**Calculated band gap, electron affinity and ionisation energy for films with (001) faces**

Here we collect 11 films with (001) faces and list their band gap, electron affinity and ionisation energy. All values were calculated with r2SCAN, using VASP. Keep in mind that the structures were not relaxed with the same method: the relaxation was done with PBEsol.

```json
[
  {"crystal": "NiWO4(001)", "crystal structure": "P2/c", "film": "9.8 Å", "band gap (eV)": 1.52, "electron affinity (eV)": 5.372, "ionisation energy (eV)": 6.89},
  {"crystal": "AgF(001)", "crystal structure": "rock salt", "film": "4.9 Å", "band gap (eV)": 0.67, "electron affinity (eV)": 5.328, "ionisation energy (eV)": 6.00},
  {"crystal": "GaN(001)", "crystal structure": "rock salt", "film": "10.6 Å", "band gap (eV)": 0.35, "electron affinity (eV)": 4.424, "ionisation energy (eV)": 4.77},
  {"crystal": "RuSe2(001)", "crystal structure": "Pa-3", "film": "8.9 Å", "band gap (eV)": 0.77, "electron affinity (eV)": 4.308, "ionisation energy (eV)": 5.08},
  {"crystal": "SiO2(001)", "crystal structure": "rutile", "film": "8.0 Å", "band gap (eV)": 3.29, "electron affinity (eV)": 3.827, "ionisation energy (eV)": 7.12},
  {"crystal": "Si(001)", "crystal structure": "diamond", "film": "6.8 Å, H-capped", "band gap (eV)": 1.90, "electron affinity (eV)": 3.559, "ionisation energy (eV)": 5.46},
  {"crystal": "PbTe(001)", "crystal structure": "rock salt", "film": "12.9 Å", "band gap (eV)": 1.33, "electron affinity (eV)": 3.342, "ionisation energy (eV)": 4.67},
  {"crystal": "Sc2GaN3(001)", "crystal structure": "I4/mmm", "film": "19.7 Å", "band gap (eV)": 0.65, "electron affinity (eV)": 2.936, "ionisation energy (eV)": 3.58},
  {"crystal": "Mg2ZnO3(001)", "crystal structure": "I4/mmm", "film": "6.3 Å", "band gap (eV)": 2.73, "electron affinity (eV)": 2.011, "ionisation energy (eV)": 4.75},
  {"crystal": "BaCl2(001)", "crystal structure": "Pnma", "film": "4.7 Å", "band gap (eV)": 6.37, "electron affinity (eV)": 1.764, "ionisation energy (eV)": 8.13},
  {"crystal": "KCl(001)", "crystal structure": "rock salt", "film": "15.6 Å", "band gap (eV)": 5.83, "electron affinity (eV)": 0.721, "ionisation energy (eV)": 6.55}
]
```

If we sort the table by ionisation energy, BaCl2(001) comes out on top with 8.13 eV and Sc2GaN3(001) at the bottom with 3.58 eV. You will see that ionisation energy and band gap tend to rise together: where the ionisation energy is higher, the band gap is mostly larger as well. The tendency does not hold everywhere. Take AgF(001) and Mg2ZnO3(001): AgF(001) has the higher ionisation energy, 6.00 eV against 4.75 eV, but its band gap of 0.67 eV is smaller than the 2.73 eV of Mg2ZnO3(001).